### Table of distance to the site's neighbours and change in volume per atom for point defects in crystals that contain nitrogen

Below are distance to the site's neighbours and change in volume per atom of 6 point defects in crystals that contain nitrogen. All values were calculated with r2SCAN+D4 in VASP.

| crystal | crystal structure | defect | mean distance to neighbours (Å) | change in volume (%) |
|---|---|---|---|---|
| Sr2N | R-3m | 25% B | 2.78 | 6.522 |
| Al2PN | R3m | Si-doped, cell of 28 atoms | 2.37 | 4.448 |
| Al2GaInN4 | Pm | 25% C | 2.04 | 3.831 |
| Al5GaN6 | P31m | 16.7% C | 1.98 | 3.152 |
| InN | wurtzite | 25% C | 2.21 | 2.021 |
| GaAlN2 | I-42d | Zn-doped, cell of 32 atoms | 1.99 | 0.862 |

Change in volume per atom tends to be larger where distance to the site's neighbours is larger. One exception: the distance to the site's neighbours of InN with 25% C is larger than that of Al2GaInN4 with 25% C, 2.21 Å against 2.04 Å, yet its change in volume per atom, 2.021 %, is smaller than 3.831 %. Al5GaN6 with 16.7% C and Zn-doped GaAlN2 have nearly equal distance to the site's neighbours (1.98 Å, 1.99 Å) but clearly different change in volume per atom (3.152 %, 0.862 %).